Crystals of space group R3c: band gap, lattice parameter c and volume per atom

We look at 6 crystals of space group R3c. The table gives their band gap, lattice parameter c and volume per atom. The values were calculated in VASP with rSCAN. The mean atomic mass does not come from the calculations. It is found from the formula alone.

| crystal | band gap (eV) | c (Å) | volume per atom (Å³) | mean atomic mass (u) |
|---|---|---|---|---|
| BiFeO3 | 0.75 | 13.96 | 12.591 | 63 |
| GaInS3 | 0.82 | 17.15 | 20.152 | 56 |
| ScInO3 | 3.49 | 14.47 | 12.245 | 42 |
| LiNbO3 | 3.77 | 13.98 | 10.725 | 30 |
| ScAlO3 | 5.22 | 13.10 | 9.706 | 24 |
| MgSiO3 | 6.44 | 12.42 | 8.316 | 20 |

GaInS3 has the largest lattice parameter c in the table, 17.15 Å. The smallest lattice parameter c belongs to MgSiO3, with 12.42 Å. As a rule, the lattice parameter c is larger in the crystals whose volume per atom is larger. The rule is not strict. BiFeO3 has a larger volume per atom than ScInO3 (12.591 Å³ against 12.245 Å³). Yet its lattice parameter c is smaller: 13.96 Å against 14.47 Å.